### Mean nearest-neighbour distance and surface energy for films that contain aluminium

This table collects calculated mean nearest-neighbour distance and surface energy for 9 films that contain aluminium, obtained with PET-OMat-S as implemented in UPET.

| crystal | crystal structure | film | mean nearest-neighbour distance (Å) | surface energy (J/m²) |
|---|---|---|---|---|
| Al3Ni(010) | Pnma | 7.4 Å | 2.401 | 1.45 |
| Al3CoNi2(010) | Cmmm | 12.3 Å | 2.455 | 1.55 |
| Al2CoNi(100) | I4/mmm | 8.1 Å | 2.440 | 1.75 |
| TiAl4Ni(010) | Amm2 | 5.9 Å | 2.570 | 1.48 |
| Al3Ga2Sb5(010) | Cm | 8.8 Å | 2.683 | 0.51 |
| AlGa4As5(11-20) | R3m | 4.1 Å | 2.426 | 0.47 |
| AlCo(001) | C2/m | 3.9 Å | 2.453 | 1.88 |
| Al4CuRu(100) | I422 | 6.0 Å | 2.484 | 1.56 |
| AlSb(110) | zinc blende | 8.7 Å | 2.685 | 0.54 |

The mean nearest-neighbour distance and the surface energy show no clear relation in this table. Of all entries, AlSb(110) has the largest mean nearest-neighbour distance (2.685 Å) and Al3Ni(010) the smallest (2.401 Å).